### Calculated net spin moment per atom, Fermi velocity and degree of spin polarisation near the Fermi level for crystals of two elements

We used Quantum ESPRESSO with AM05 to calculate the net spin moment per atom, Fermi velocity and degree of spin polarisation near the Fermi level of 8 crystals of two elements, and the table summarizes what came out. The geometries used here come from earlier relaxations with PBEsol. The mean atomic mass needs no calculation, as it follows from the formula alone.

```
crystal	structure	net moment per atom (μB)	mean atomic mass (u)	mean Fermi velocity (×10⁵ m/s)	degree of spin polarisation (%)
FeCo	CsCl type	2.26	57.4	3.993	53.8
FeCo	Cmmm	2.18	57.4	3.546	63.5
FeCo	R-3m	2.04	57.4	2.866	50.2
MnFe3	P2/m	1.77	55.6	2.514	43.3
FeCo3	Cu3Au type	1.73	58.2	2.612	37.7
FeNi3	Cu3Au type	1.16	58.0	2.839	57.4
CoPt	P4/mmm	1.14	127.0	3.824	64.1
FePd3	Cu3Au type	1.08	93.8	2.748	52.3
```

The highest degree of spin polarisation near the Fermi level in the table belongs to CoPt, at 64.1 %, while FeCo3 has the lowest, at 37.7 %. There is a general tendency for the Fermi velocity to be higher where the degree of spin polarisation near the Fermi level is higher. A counterexample is FeCo (Cmmm), whose degree of spin polarisation near the Fermi level (63.5 %) is higher than that of FeCo (CsCl type) (53.8 %) but whose Fermi velocity (3.546 ×10⁵ m/s) is lower than the value for FeCo (CsCl type) (3.993 ×10⁵ m/s).